## Calculated change in volume per atom and distance to the site's neighbours of point defects in crystals that contain strontium

The table below lists the change in volume per atom and distance to the site's neighbours of 11 point defects in crystals that contain strontium, which we calculate with PBEsol in VASP.

```
crystal     crystal structure                                                            defect  change in volume (%)  mean distance to neighbours (Å)
SrTiO3                 P4/mmm  P-doped, +1% biaxial strain in the (001) plane, cell of 30 atoms                   4.8                             2.33
Sr6SiGeO2                Imm2                                                             25% N                   1.2                             2.51
SrAg4Sb2                 R-3m                                        Bi-doped, cell of 28 atoms                   0.6                             3.10
BaSrZrHfO6             P4/mmm                                        In-doped, cell of 40 atoms                   0.5                             2.12
SrPtSi                  P2_13                                         K-doped, cell of 24 atoms                   0.5                             3.64
BaSrNiMoO6              F-43m                                        Co-doped, cell of 40 atoms                   0.2                             2.03
SrGaSiH                  P3m1                                        Ge-doped, cell of 36 atoms                   0.1                             1.73
SrIr2                I4_1/amd                     25% La, −1% biaxial strain in the (001) plane                   0.0                             3.19
Sr2CuTeO6                I4/m                                                           3.33% N                   0.0                             1.98
Sr4LiMg                  I422                                        Zn-doped, cell of 24 atoms                  -1.5                             3.52
BaSrPt2As2              P-3m1                                        Ca-doped, cell of 24 atoms                  -1.8                             3.36
```

For change in volume per atom, the values run between -1.8 % for Ca-doped BaSrPt2As2 and 4.8 % for P-doped SrTiO3. The distance to the site's neighbours does not follow the change in volume per atom in any clear way here. On average, the change in volume per atom comes to 1.3 % for the 5 crystals that contain oxygen and to -0.4 % for the rest.